For 8 crystals that contain palladium I have computed the volumes per atom with PBEsol+D3(BJ), using GPAW 26.7.0. The results are collected in the table below. The mean atomic mass is derived from the formula of each crystal and not from the calculations.

```
crystal,structure,volume per atom (Å³),mean atomic mass (u)
CoPd3,Cu3Au type,13.3,95
TiPd,CsCl type,14.8,77
PdTe,NiAs type,20.2,117
Cu3Pd,Cu3Au type,11.8,74
InPd,CsCl type,16.5,111
CuPd,Cmmm,12.8,85
PdTe2,CdI2 type,22.7,121
Au3Pd,Cu3Au type,16.1,174
```

The volume per atom ranges from 11.8 Å³ for Cu3Pd to 22.7 Å³ for PdTe2. There is a tendency, though not a strict one, for the mean atomic mass to increase with the volume per atom. A counterexample: PdTe (volume per atom 20.2 Å³, mean atomic mass 117 u) and Au3Pd (volume per atom 16.1 Å³, mean atomic mass 174 u). The volume per atom of PdTe is larger, yet its mean atomic mass is lower.